The table lists the calculated mean nearest-neighbour distance, maximum zone-centre phonon frequency without LO shift and minimum optical phonon frequency of 12 crystals of three elements. All values were obtained with PBEsol in VASP 6.6.1.

| crystal | structure | mean nearest-neighbour distance (Å) | max. phonon at Γ, no LO shift (cm⁻¹) | min. optical phonon at Γ (cm⁻¹) |
|---|---|---|---|---|
| TaHO3 | R-3 | 1.623 | 1292.12 | −1422.7 |
| Hf2CO6 | C222 | 1.624 | 1134.30 | −46.2 |
| Sc2Sn2O7 | C2/m | 1.973 | 936.20 | −85.0 |
| GeSnO4 | P2_1/c | 1.919 | 700.39 | 51.0 |
| HfTaN2 | P-3m1 | 2.237 | 513.07 | 124.3 |
| SrMgF4 | P4/nmm | 2.299 | 457.54 | −119.7 |
| ScPdSi | Pnma | 2.569 | 360.35 | 79.3 |
| AlGaCo2 | Heusler | 2.451 | 342.98 | 229.2 |
| MnW2Si | Heusler | 2.606 | 317.01 | 148.4 |
| Al2Ni2Cu | I4/mmm | 2.439 | 315.97 | 145.0 |
| NiCu2Ru | P4/mmm | 2.510 | 265.37 | 162.2 |
| Na2LiPb | F-43m | 3.184 | 228.73 | 104.2 |

The highest maximum zone-centre phonon frequency without LO shift in the table is found for TaHO3, at 1292.12 cm⁻¹, and the lowest for Na2LiPb, at 228.73 cm⁻¹. In general, a higher maximum zone-centre phonon frequency without LO shift is accompanied by a smaller mean nearest-neighbour distance. Counter to this tendency, the mean nearest-neighbour distance of ScPdSi (2.569 Å) is larger than that of Al2Ni2Cu (2.439 Å), even though the maximum zone-centre phonon frequency without LO shift of ScPdSi is higher (360.35 cm⁻¹ vs 315.97 cm⁻¹). The mean maximum zone-centre phonon frequency without LO shift amounts to 1015.75 cm⁻¹ for the 4 crystals that contain oxygen and to 350.13 cm⁻¹ for all other crystals in the table.

In the table of phonon frequencies, negative values denote imaginary frequencies, which indicate that the structure is not stable in this form.